## Elastic constant C13, elastic constant C33 and bulk modulus of crystals that contain cadmium

The table below lists the elastic constant C13, elastic constant C33 and bulk modulus of 15 crystals that contain cadmium, as calculated with PBE+D3(BJ) in VASP 6.6.1. It should be noted that the mean atomic mass is taken from the formula rather than from the calculations.

```
crystal,structure,C13 (GPa),C33 (GPa),mean atomic mass (u),bulk modulus (GPa)
CdH2O2,P-3m1,23.6,56.9,29,48.9
NaCdP,P6_3mc,6.5,36.5,55,32.4
BeCdSeS,P3m1,41.6,165.3,58,62.7
CdSnO2,I4mm,51.3,159.3,66,80.5
Cd2BrCl3,P3m1,10.8,21.5,69,21.1
CdSnS2,R3m,16.1,30.6,74,25.8
CdSnBr6,R3,4.6,19.0,89,13.2
CdBr2,R-3m,9.8,22.8,91,19.8
ZnCdAsI,P3m1,9.1,45.1,95,30.7
CdSe,P3_221,14.8,69.5,96,22.4
HfCdBr6,R3,4.1,20.5,96,12.6
CdIBr,P-4m2,10.8,13.9,106,13.7
CdI2,R-3m,8.6,22.3,122,18.0
CdHgI4,P-4m2,10.6,15.2,137,13.7
CdPbI4,P3m1,8.6,20.5,138,15.4
```

Crystals with a higher elastic constant C33 mostly have a higher bulk modulus as well. An exception is found in CdSe and NaCdP: CdSe has the higher elastic constant C33 of the two (69.5 GPa against 36.5 GPa), yet its bulk modulus is lower than that of NaCdP (22.4 GPa against 32.4 GPa). Of the crystals listed, BeCdSeS has the highest elastic constant C33, at 165.3 GPa, and CdIBr the lowest, at 13.9 GPa.